**Computed values of Young's modulus and bulk modulus for crystals that contain silver**

The 16 crystals that contain silver in the table below are compared by their Young's modulus and bulk modulus, which were computed with LAMMPS at the EAM level.

| crystal | structure | Young's modulus (GPa) | bulk modulus (GPa) |
|---|---|---|---|
| AgPb | CsCl type | 30 | 67 |
| Al3Cu3Ag | R3m | 82 | 97 |
| NiCu2Ag | P4mm | 80 | 113 |
| CoAg3 | Pmm2 | 108 | 117 |
| Ag5Pt | P-3m1 | 100 | 118 |
| CoAg3 | P-6m2 | 111 | 120 |
| Ag4Pt | R-3m | 104 | 122 |
| CoCu2Ag | P2/m | 87 | 126 |
| CuAg | P2_1/m | 94 | 128 |
| Cu7Ag | P-6m2 | 110 | 136 |
| Ag3Au2Pd3 | P4mm | 103 | 143 |
| Cu3Ag | Cu3Au type | 132 | 146 |
| AgPd3 | I4/mmm | 118 | 172 |
| NiAgPt2 | R-3m | 148 | 189 |
| AgAuPt2 | C2/m | 129 | 207 |
| AgPt3 | Cu3Au type | 180 | 258 |

The two ends of the range of Young's modulus are AgPt3, with the highest Young's modulus of 180 GPa, and AgPb, with the lowest Young's modulus of 30 GPa. There is a tendency in the table for a higher bulk modulus to go together with a higher Young's modulus, even if not every crystal fits it. When CoCu2Ag and CoAg3 (Pmm2) are compared, the tendency is reversed: CoCu2Ag has the higher bulk modulus, 126 GPa against 117 GPa, yet its Young's modulus is lower, 87 GPa against 108 GPa. The 5 crystals that contain platinum have a mean Young's modulus of 132 GPa, compared with 96 GPa for the rest.